Calculations with SevenNet-0, performed in SevenNet 0.13.0, provide the density and volume per atom of the 14 crystals of space group Pmn2_1 shown below. As a quantity determined by the formula, the mean atomic mass is not among the calculated results.

| crystal | density (g/cm³) | mean atomic mass (u) | volume per atom (Å³) |
|---|---|---|---|
| PdPtGe2 | 11.103 | 111.7 | 16.7 |
| Ru2AsP | 8.744 | 77.0 | 14.6 |
| HfNiSi2 | 8.617 | 73.3 | 14.1 |
| Pb2SeS | 7.624 | 131.4 | 28.6 |
| Ti2Co2SiGe | 6.486 | 52.4 | 13.4 |
| ZrNiSi2 | 5.929 | 51.5 | 14.4 |
| In2TeS | 5.635 | 97.3 | 28.7 |
| NbNF | 5.243 | 42.0 | 13.3 |
| TiNiSi2 | 5.187 | 40.7 | 13.0 |
| ZnCd2TeSeS | 5.148 | 88.1 | 28.4 |
| ScInN2 | 5.074 | 46.9 | 15.4 |
| HfTiO4 | 4.213 | 48.4 | 19.1 |
| AlHO2 | 3.434 | 15.0 | 7.3 |
| Li3VO4 | 2.534 | 17.0 | 11.1 |

Crystals with a larger volume per atom generally have a higher mean atomic mass as well. Against this tendency, the mean atomic mass of ScInN2 is lower than that of HfNiSi2, 46.9 u as opposed to 73.3 u, even though ScInN2 has the larger volume per atom of the two (15.4 Å³ as opposed to 14.1 Å³).